# Crystals that contain niobium: calculated density, Young's modulus, Debye temperature and elastic constant C12

This table gives the density, Young's modulus, Debye temperature and elastic constant C12 of 13 crystals that contain niobium. Every value was computed with SevenNet-l3i5 using SevenNet.

\begin{tabular}{lrrrrr}
\hline
crystal & structure & density (g/cm³) & Young's modulus (GPa) & elastic Debye temperature (K) & C12 (GPa) \\
\hline
Ta2NbN3 & R32 & 12.50 & 486 & 584.8 & 242.9 \\
TaNb & CsCl type & 12.41 & 31 & 118.3 & 161.9 \\
Hf2TiNbN4 & I-4m2 & 10.37 & 276 & 473.4 & 196.4 \\
NbCrWN3 & R32 & 10.25 & 235 & 452.2 & 222.5 \\
TaNb4Mo5 & P4/mmm & 10.06 & 124 & 274.5 & 189.8 \\
Nb3AlPtMo3 & R3 & 9.86 & 190 & 350.9 & 155.8 \\
TiNbRu2 & P4/mmm & 9.27 & 124 & 295.6 & 209.9 \\
NbMo & CsCl type & 9.19 & 117 & 278.8 & 187.8 \\
Nb3N2 & R-3m & 8.02 & 179 & 413.0 & 117.0 \\
LuNbGe2O8 & I-4m2 & 6.23 & 203 & 510.9 & 79.9 \\
NbCuO3 & R-3c & 5.93 & 139 & 433.9 & 188.4 \\
Sr2NbAlO6 & Fm-3m & 5.31 & 234 & 599.4 & 116.9 \\
Mg4NbInO8 & I-4 & 3.62 & 77 & 389.0 & 69.6 \\
\hline
\end{tabular}

Values of Debye temperature range from 118.3 K for TaNb up to 599.4 K for Sr2NbAlO6. Sorting by Young's modulus shows a tendency: the higher the Young's modulus, the higher the Debye temperature, with some departures. Consider TaNb4Mo5 and Mg4NbInO8. Although the Young's modulus of TaNb4Mo5 is higher (124 GPa against 77 GPa), its Debye temperature is lower: 274.5 K against 389.0 K. The comparison of Hf2TiNbN4 with Sr2NbAlO6 runs against the tendency too: Young's modulus is 276 GPa for Hf2TiNbN4 and 234 GPa for Sr2NbAlO6, so Hf2TiNbN4 has the higher Young's modulus, but Debye temperature is 473.4 K for Hf2TiNbN4 and 599.4 K for Sr2NbAlO6, which makes it lower for Hf2TiNbN4.